Crystals of space group I4/mmm that contain platinum: calculated volume per atom and net spin moment per atom

The table lists the volume per atom and net spin moment per atom of 15 crystals of space group I4/mmm that contain platinum, calculated with PBEsol in the unnamed code. The mean atomic mass column is derived from the formula, not from the calculations.

| crystal | volume per atom (Å³) | net moment per atom (μB) | mean atomic mass (u) |
|---|---|---|---|
| Mn2CoNi12Pt | 11.0 | 0.976 | 67 |
| Co2Ni5Pt | 11.1 | 0.894 | 76 |
| Fe4Pt | 12.1 | 2.188 | 84 |
| Fe12PdPt3 | 12.4 | 2.011 | 85 |
| MnFeNi4Pt2 | 12.1 | 1.213 | 92 |
| MnCo5Pt2 | 11.9 | 1.448 | 92 |
| Cr2Pd5Pt | 14.1 | 0.634 | 104 |
| FeNi4Pt3 | 12.5 | 0.837 | 109 |
| ZrCo2Pt2 | 15.3 | 0.628 | 120 |
| MnFeNi2Pt4 | 13.3 | 1.178 | 126 |
| FePd4Pt3 | 14.5 | 0.618 | 133 |
| Co2NiPt5 | 13.5 | 0.787 | 144 |
| NiPt2 | 13.6 | 0.462 | 150 |
| VPt3 | 14.4 | 0.112 | 159 |
| MnFePt6 | 14.4 | 0.000 | 160 |

Of all entries, ZrCo2Pt2 has the largest volume per atom (15.3 Å³) and Mn2CoNi12Pt the smallest volume per atom (11.0 Å³). A higher mean atomic mass mostly goes with a larger volume per atom in this table. NiPt2 and ZrCo2Pt2 are one exception to this tendency: NiPt2 has the higher mean atomic mass (150 u against 120 u), yet its volume per atom is smaller (13.6 Å³ against 15.3 Å³). Averaged over the 7 crystals that contain nickel, the volume per atom is 12.4 Å³. The remaining crystals average 13.6 Å³.